The volume per atom and formation energy of 18 crystals that contain tellurium were computed with PBE in VASP 6.6.1. The table collects the results.

| crystal | volume per atom (Å³) | formation energy (eV/atom) |
|---|---|---|
| Te3SeO12 (P-1) | 11.9 | -0.6146 |
| Zn4TeS3 (Amm2) | 22.4 | -0.6609 |
| Be4TeSe7 (F-43m) | 24.5 | -0.2861 |
| GaAuTe2 (P4/mmm) | 24.9 | -0.1413 |
| Pt2RhTe6 (C2/m) | 25.5 | -0.4133 |
| PtGeSb2TeSe4 (Cm) | 26.5 | -0.1321 |
| Cd2SnTeSe2 (P3m1) | 26.6 | -0.4001 |
| YGa3Te4 (I422) | 27.1 | -0.4528 |
| LaGa3Te4 (I422) | 28.3 | -0.5739 |
| Ge4PbTe3Se2 (I4mm) | 28.5 | -0.1508 |
| In2Cu2Te3S (C2) | 28.7 | -0.3107 |
| Pb4TeS3 (Cc) | 29.0 | -0.4862 |
| Pb4TeSeS2 (R3m) | 29.8 | -0.5038 |
| SnPbTeS (Pmmn) | 29.9 | -0.3823 |
| GeSnSb2Te2Se3 (Cm) | 30.3 | -0.1960 |
| MgZnPb6Te8 (P2/m) | 32.8 | -0.4076 |
| CdHgTeSe (I-4m2) | 33.5 | -0.3403 |
| LaHgTe2 (R-3m) | 35.8 | -0.8557 |

Of all entries, PtGeSb2TeSe4 has the highest formation energy (-0.1321 eV/atom). LaHgTe2 has the lowest (-0.8557 eV/atom). No clear relation between the volume per atom and the formation energy is apparent in these data. For the 3 crystals that contain germanium, the mean formation energy is -0.1596 eV/atom, against -0.4553 eV/atom for the rest. Although Ge4PbTe3Se2 and Pb4TeS3 have similar volumes per atom, 28.5 Å³ and 29.0 Å³, their formation energies of -0.1508 eV/atom and -0.4862 eV/atom are clearly different.